Computed effective electron mass and band gap across crystals of space group R-3m

Set: 19 crystals of space group R-3m. Quantities: effective electron mass and band gap. Source: GLLB-SC calculations in GPAW. Before these calculations, the geometries were relaxed with PBEsol. Mean atomic mass comes from the formula, not from the calculations.

```json
[
  {"crystal": "SrMgF4", "electron mass (mₑ)": 0.6, "band gap (eV)": 11.42, "mean atomic mass (u)": 31},
  {"crystal": "K2CaC2O6", "electron mass (mₑ)": 1.7, "band gap (eV)": 8.03, "mean atomic mass (u)": 22},
  {"crystal": "SrCdF4", "electron mass (mₑ)": 0.7, "band gap (eV)": 7.86, "mean atomic mass (u)": 46},
  {"crystal": "CaPbCl4", "electron mass (mₑ)": 0.9, "band gap (eV)": 6.79, "mean atomic mass (u)": 65},
  {"crystal": "RbYS2", "electron mass (mₑ)": 0.6, "band gap (eV)": 4.45, "mean atomic mass (u)": 60},
  {"crystal": "SrMgSe2", "electron mass (mₑ)": 0.4, "band gap (eV)": 4.27, "mean atomic mass (u)": 67},
  {"crystal": "Zr3Sn3N8", "electron mass (mₑ)": 0.3, "band gap (eV)": 3.38, "mean atomic mass (u)": 53},
  {"crystal": "BaPbS2", "electron mass (mₑ)": 0.3, "band gap (eV)": 3.34, "mean atomic mass (u)": 102},
  {"crystal": "Ca2PBr", "electron mass (mₑ)": 0.5, "band gap (eV)": 3.16, "mean atomic mass (u)": 48},
  {"crystal": "K4HgP2", "electron mass (mₑ)": 0.4, "band gap (eV)": 3.11, "mean atomic mass (u)": 60},
  {"crystal": "Ba2PI", "electron mass (mₑ)": 0.5, "band gap (eV)": 2.80, "mean atomic mass (u)": 108},
  {"crystal": "RbBiS2", "electron mass (mₑ)": 0.3, "band gap (eV)": 2.73, "mean atomic mass (u)": 90},
  {"crystal": "LiCoO2", "electron mass (mₑ)": 1.7, "band gap (eV)": 2.56, "mean atomic mass (u)": 24},
  {"crystal": "BaSnTe2", "electron mass (mₑ)": 0.2, "band gap (eV)": 2.19, "mean atomic mass (u)": 128},
  {"crystal": "Ge3Sn3N8", "electron mass (mₑ)": 0.1, "band gap (eV)": 1.90, "mean atomic mass (u)": 49},
  {"crystal": "ZnGeN2", "electron mass (mₑ)": 0.3, "band gap (eV)": 1.80, "mean atomic mass (u)": 42},
  {"crystal": "MgCdSe2", "electron mass (mₑ)": 0.3, "band gap (eV)": 1.70, "mean atomic mass (u)": 74},
  {"crystal": "InAgO2", "electron mass (mₑ)": 0.3, "band gap (eV)": 1.34, "mean atomic mass (u)": 64},
  {"crystal": "MgZnSe2", "electron mass (mₑ)": 0.3, "band gap (eV)": 1.22, "mean atomic mass (u)": 62}
]
```

- In most cases, where the band gap is larger, the effective electron mass is larger.
- Compare SrMgSe2 and LiCoO2. SrMgSe2 has the larger band gap, 4.27 eV against 2.56 eV. Its effective electron mass, 0.4 mₑ, is still smaller than the 1.7 mₑ of LiCoO2.
- Zr3Sn3N8 and Ba2PI are another exception. Zr3Sn3N8 has the larger band gap, 3.38 eV against 2.80 eV. Yet its effective electron mass is smaller, 0.3 mₑ against 0.5 mₑ.
- Of all entries, SrMgF4 shows the largest band gap, 11.42 eV. At the other end is MgZnSe2, with 1.22 eV.